**Band gap and formation energy in crystals that contain hydrogen**

Calculations with PBEsol in VASP 6.6.1 gave the band gap and formation energy of 9 crystals that contain hydrogen. The table shows the results. The formula alone gives the mean atomic mass. No calculation is needed for it. Whether every crystal here can be made is not shown by these calculations. Some have only been described on paper.

```
crystal    structure  mean atomic mass (u)  band gap (eV)  formation energy (eV/atom)
GaHO2           R-3m                  25.7            1.1                      −0.817
NaMgHBr2        P2/m                  41.6            3.5                      −1.142
MnNiH4        P4/mmm                  19.6            0.0                      −0.031
NaAgPtH4       I-4m2                  47.1            0.0                      −0.126
LaCeH6          R-3m                  35.6            0.0                      −0.578
SrTiCuH6       F-43m                  22.8            0.0                      −0.044
KCuH2O2           C2                  22.8            2.3                      −0.996
Sr3CaHF7        Amm2                  36.4            4.8                      −3.530
Li3InH8N4        I-4                  12.5            1.2                      −0.411
```

The formation energy is highest for MnNiH4, at −0.031 eV/atom. It is lowest for Sr3CaHF7, at −3.530 eV/atom. The formation energy and the band gap tend to move in opposite directions. A higher formation energy usually goes with a smaller band gap. An exception is Li3InH8N4. Its formation energy of −0.411 eV/atom is higher than the −0.817 eV/atom of GaHO2. Its band gap of 1.2 eV is larger than the 1.1 eV of GaHO2.